# Computed elastic constant C12, Debye temperature, formation energy and elastic constant C44 of crystals that contain silver

The following elastic constant C12, Debye temperature, formation energy and elastic constant C44 of 12 crystals that contain silver were calculated with UPET at the PET-OMAD-S level.

| crystal | structure | C12 (GPa) | elastic Debye temperature (K) | formation energy (eV/atom) | C44 (GPa) |
|---|---|---|---|---|---|
| CuAgRu | I4mm | 158 | 321 | 0.3818 | 83.7 |
| CuAg | P4/mmm | 85 | 282 | 0.0978 | 68.5 |
| Sc2GaAg | P4/mmm | 31 | 302 | -0.4867 | 58.7 |
| Mg3Ag13 | P4mm | 76 | 268 | -0.1278 | 51.6 |
| AgMo | P4/nmm | 173 | 282 | 0.3936 | 47.2 |
| AgSbTeSe | R3m | 47 | 193 | -0.1263 | 26.4 |
| Na2AgSn | F-43m | 31 | 209 | -0.1417 | 25.4 |
| Ag2Bi | R-3m | 61 | 161 | 0.1743 | 23.1 |
| AlAgTe2 | I-42d | 41 | 187 | -0.2809 | 22.3 |
| AgBiS2 | R-3m | 55 | 198 | -0.2709 | 17.9 |
| AgTe3 | Im-3m | 29 | 184 | -0.0225 | 11.4 |
| Cs2YAgI6 | P4/mmm | 8 | 112 | -1.3334 | 3.3 |

As a rule, though not strictly, elastic constants C12 and formation energies rise together in this table. Compare AgBiS2 with AgTe3: the elastic constant C12 is 55 GPa against 29 GPa, while the formation energy is -0.2709 eV/atom against -0.0225 eV/atom, so the formation energy of AgBiS2 is lower despite its higher elastic constant C12. The formation energy ranges from -1.3334 eV/atom for Cs2YAgI6 to 0.3936 eV/atom for AgMo.